Table of lattice parameter b, lattice parameter c and formation energy for crystals of space group P2 that contain oxygen

The lattice parameter b, lattice parameter c and formation energy listed here for 10 crystals of space group P2 that contain oxygen are calculated values (LDA, VASP).

| crystal | b (Å) | c (Å) | formation energy (eV/atom) |
|---|---|---|---|
| GaSiGeO6 | 5.93 | 5.286 | -2.0484 |
| NbIn2SbO8 | 5.72 | 5.142 | -2.2672 |
| HfSiGeO6 | 6.07 | 5.578 | -2.8434 |
| LaYTa2O8 | 5.49 | 5.344 | -3.6440 |
| Sc2TaNbO8 | 5.61 | 5.051 | -3.5467 |
| ZrSiGeO6 | 6.10 | 5.622 | -2.8064 |
| SiSnPbO6 | 6.20 | 5.638 | -1.7325 |
| MgCdW2O8 | 5.74 | 4.983 | -2.4832 |
| HfSiSnO6 | 6.28 | 5.665 | -2.7149 |
| SiGeSnO6 | 5.96 | 5.453 | -2.1541 |

The lattice parameter b ranges from 5.49 Å for LaYTa2O8 to 6.28 Å for HfSiSnO6. A larger lattice parameter c generally goes with a larger lattice parameter b here, though not in every case. Not every pair fits. Although the lattice parameter c of LaYTa2O8 is larger than that of MgCdW2O8 (5.344 Å, 4.983 Å), its lattice parameter b, 5.49 Å, is smaller than the 5.74 Å of MgCdW2O8. Crystals that contain silicon (6 in the table) average 6.09 Å in lattice parameter b, while the others average 5.64 Å.